# Table of mean nearest-neighbour distance, elastic constant C13, elastic constant C44 and bulk modulus for crystals that contain antimony

This table gives the mean nearest-neighbour distance, elastic constant C13, elastic constant C44 and bulk modulus of 11 crystals that contain antimony, as obtained from PBE calculations carried out in CP2K 2026.2.

```
crystal	structure	mean nearest-neighbour distance (Å)	C13 (GPa)	C44 (GPa)	bulk modulus (GPa)
B2SbP	P-4m2	2.082	60.64	127.77	122
NaSbS2	R-3m	2.834	24.56	25.55	43
GaIn2Sb2P	P3m1	2.659	23.90	22.27	45
Al3SbAs2	I-4m2	2.536	42.54	45.32	59
BaCd2Sb2	P-3m1	3.076	20.98	10.47	35
NaSnSb	P4/nmm	3.115	18.25	1.42	24
Al2GaSbP2	P3m1	2.435	30.57	34.81	64
AlGa2Sb3	P3m1	2.699	20.37	25.60	45
AlIn3Sb2P2	R3m	2.651	26.65	21.64	48
In3Sb2As	I-4m2	2.800	30.54	26.40	40
InAlSb2	P3m1	2.759	19.54	19.18	41
```

Among the crystals in the table, B2SbP has the highest bulk modulus (122 GPa) and NaSnSb has the lowest bulk modulus (24 GPa). In most cases, a higher bulk modulus goes together with a smaller mean nearest-neighbour distance. A comparison of NaSbS2 with In3Sb2As runs against this tendency: NaSbS2 has a higher bulk modulus (43 GPa against 40 GPa), and yet its mean nearest-neighbour distance, 2.834 Å, is larger than the 2.800 Å of In3Sb2As. The 4 crystals that contain phosphorus have a mean bulk modulus of 70 GPa, compared with 41 GPa for the remaining crystals.